## Density, mean nearest-neighbour distance and formation energy for a set of crystals that contain iridium

The table lists density, mean nearest-neighbour distance and formation energy for 11 crystals that contain iridium, calculated with SevenNet-0 in SevenNet. The mean atomic mass is not a calculated result but follows from the formula.

| crystal | structure | density (g/cm³) | mean atomic mass (u) | mean nearest-neighbour distance (Å) | formation energy (eV/atom) |
|---|---|---|---|---|---|
| Ir3Ge | I4/mcm | 18.587 | 162.32 | 2.545 | -0.06 |
| Ta2CuIr | I4/mmm | 16.409 | 154.42 | 2.780 | -0.19 |
| CoIr2 | CdI2 type | 18.394 | 147.79 | 2.624 | 0.02 |
| IrMo | P-3m1 | 15.689 | 144.09 | 2.724 | -0.07 |
| Ir2Si | P6_3/mmc | 16.388 | 137.51 | 2.529 | -0.32 |
| Co5Ir3Mo8 | Fmm2 | 12.343 | 102.43 | 2.623 | -0.13 |
| Ti2Al3IrRu4 | P4mm | 9.123 | 77.32 | 2.613 | -0.84 |
| CoIrSi2 | P2_1 | 10.278 | 76.83 | 2.362 | -0.60 |
| Ba2IrO4 | I4/mmm | 7.906 | 75.84 | 2.240 | -1.91 |
| TiIr3O8 | P2/m | 9.457 | 62.71 | 1.985 | -1.33 |
| TiIrO4 | Cmmm | 7.681 | 50.68 | 1.991 | -1.86 |

The mean nearest-neighbour distance ranges from 1.985 Å for TiIr3O8 to 2.780 Å for Ta2CuIr. Crystals with a larger mean nearest-neighbour distance tend to have a higher mean atomic mass. An exception: IrMo has a larger mean nearest-neighbour distance than Ir3Ge (2.724 Å against 2.545 Å), yet its mean atomic mass is lower (144.09 u against 162.32 u). A further exception is Ti2Al3IrRu4 compared with Ir2Si. The mean nearest-neighbour distance of Ti2Al3IrRu4 (2.613 Å) is larger than that of Ir2Si (2.529 Å), but its mean atomic mass (77.32 u) is lower than that of Ir2Si (137.51 u). Close in mean nearest-neighbour distance (2.624 Å, 2.613 Å), CoIr2 and Ti2Al3IrRu4 are clearly apart in mean atomic mass (147.79 u, 77.32 u).